Grüneisen parameter, Young's modulus, effective electron mass and heat capacity at 300 K of crystals of space group Cm

For 11 crystals of space group Cm I have computed the Grüneisen parameter, Young's modulus, effective electron mass and heat capacity at 300 K with PBEsol, using Quantum ESPRESSO 7.5. The results are collected in the table below.

<table>
<tr><th>crystal</th><th>Grüneisen parameter at 300 K</th><th>Young's modulus (GPa)</th><th>electron mass (mₑ)</th><th>isobaric heat capacity at 300 K (J/(K·mol of atoms))</th></tr>
<tr><td>Mg6SbAs3</td><td>1.6</td><td>56.28</td><td>0.2</td><td>23.95</td></tr>
<tr><td>Cd2TeS</td><td>0.4</td><td>39.25</td><td>0.1</td><td>23.88</td></tr>
<tr><td>Mg2TeSe</td><td>0.3</td><td>33.90</td><td>0.2</td><td>23.31</td></tr>
<tr><td>Al3SbAsP</td><td>0.4</td><td>94.68</td><td>0.3</td><td>21.92</td></tr>
<tr><td>MgZnO2</td><td>0.6</td><td>114.33</td><td>0.3</td><td>19.27</td></tr>
<tr><td>GaInN2</td><td>0.8</td><td>191.50</td><td>0.1</td><td>18.87</td></tr>
<tr><td>GaAlN2</td><td>0.8</td><td>282.53</td><td>0.2</td><td>16.58</td></tr>
<tr><td>ScAl3N4</td><td>0.7</td><td>211.38</td><td>0.3</td><td>16.39</td></tr>
<tr><td>AlBN2</td><td>1.0</td><td>409.12</td><td>0.7</td><td>13.05</td></tr>
<tr><td>B2PN</td><td>0.9</td><td>462.29</td><td>0.4</td><td>13.04</td></tr>
<tr><td>AlB3N4</td><td>0.9</td><td>533.67</td><td>0.5</td><td>11.01</td></tr>
</table>

- I find that Young's modulus and heat capacity at 300 K tend to move in opposite directions: where the Young's modulus is higher, the heat capacity at 300 K is usually lower.
- I note an exception in Mg6SbAs3 and Mg2TeSe. Although Mg6SbAs3 has a higher Young's modulus (56.28 GPa) than Mg2TeSe (33.90 GPa), its heat capacity at 300 K of 23.95 J/(K·mol of atoms) is higher than the 23.31 J/(K·mol of atoms) found for Mg2TeSe.
- Averaged over the 3 crystals that contain boron, the Young's modulus is 468.36 GPa. For the remaining crystals the mean is 127.98 GPa.
- The Young's modulus ranges from 33.90 GPa for Mg2TeSe to 533.67 GPa for AlB3N4.